Density of states near the Fermi level and formation energy in a set of crystals that contain tin

Below are 10 crystals that contain tin. Their density of states near the Fermi level and formation energy come from WC calculations carried out in SIESTA.

| crystal | DOS within 0.2 eV of the Fermi level (states/eV per atom) | formation energy (eV/atom) |
|---|---|---|
| RbLaSn2S6 (P4/mmm) | 0.19 | -0.982 |
| Au2SnPbO4 (P-3m1) | 0.35 | -0.655 |
| HfSn (R-3m) | 0.73 | -0.210 |
| Ni3AgSn2Sb (Cm) | 0.48 | -0.084 |
| Ni3Cu3Sn2 (Pm) | 0.49 | -0.070 |
| CuAuSn2 (P-3m1) | 0.32 | -0.069 |
| CuAuSn2 (Pnnm) | 0.32 | -0.068 |
| Ni3Cu3Sn2 (R3m) | 0.46 | -0.011 |
| Ni3Ag3Sn2 (P-4m2) | 0.52 | 0.022 |
| NiCu4AgSn2 (Pm) | 0.39 | 0.026 |

The density of states near the Fermi level ranges from 0.19 states/eV per atom for RbLaSn2S6 to 0.73 states/eV per atom for HfSn. No clear link between formation energy and density of states near the Fermi level can be seen in these values. Of the crystals listed, 3 contain gold. Their mean density of states near the Fermi level is 0.33 states/eV per atom, compared with 0.47 states/eV per atom for the others.